### Crystals that contain nitrogen and their minimum optical phonon frequency, density and maximum zone-centre phonon frequency without LO shift

Below are minimum optical phonon frequency, density and maximum zone-centre phonon frequency without LO shift of 10 crystals that contain nitrogen, calculated with PET-MAD-S 1.6 using UPET. Only the mean atomic mass is not calculated. It is fixed by the formula.

```
crystal,structure,mean atomic mass (u),min. optical phonon at Γ (cm⁻¹),density (g/cm³),"max. phonon at Γ, no LO shift (cm⁻¹)"
Sc2Al2BN5,R3m,22.5,-191.1,3.33,1101
Li5GaTeN2,P4/mmm,28.9,84.5,3.00,827
YSc4BN6,P2/m,30.3,-647.5,4.47,704
Ga3AlN4,P3m1,36.5,110.0,5.45,767
AlGa4AsN6,P3m1,38.7,-31.9,5.41,720
GaInN2,Pmc2_1,53.1,92.6,6.62,659
GeSnN2,I-42d,54.8,-249.6,6.32,803
HfNb5N6,P-6m2,60.6,76.8,9.29,681
HfMo5N6,P-6m2,61.9,65.7,10.03,654
La2MoGeN4,P-6m2,62.8,-38.3,7.37,631
```

Crystals with a higher maximum zone-centre phonon frequency without LO shift mostly have a lower mean atomic mass. The trend does not hold for GeSnN2 and YSc4BN6. Although the maximum zone-centre phonon frequency without LO shift of GeSnN2 is higher (803 cm⁻¹ versus 704 cm⁻¹), its mean atomic mass is higher (54.8 u versus 30.3 u). For the 3 entries that contain aluminium, the mean maximum zone-centre phonon frequency without LO shift comes to 863 cm⁻¹, while the rest come to 708 cm⁻¹.

In the table, phonon frequencies below zero are imaginary frequencies written as negative numbers. Where they appear, the structure is not stable as given.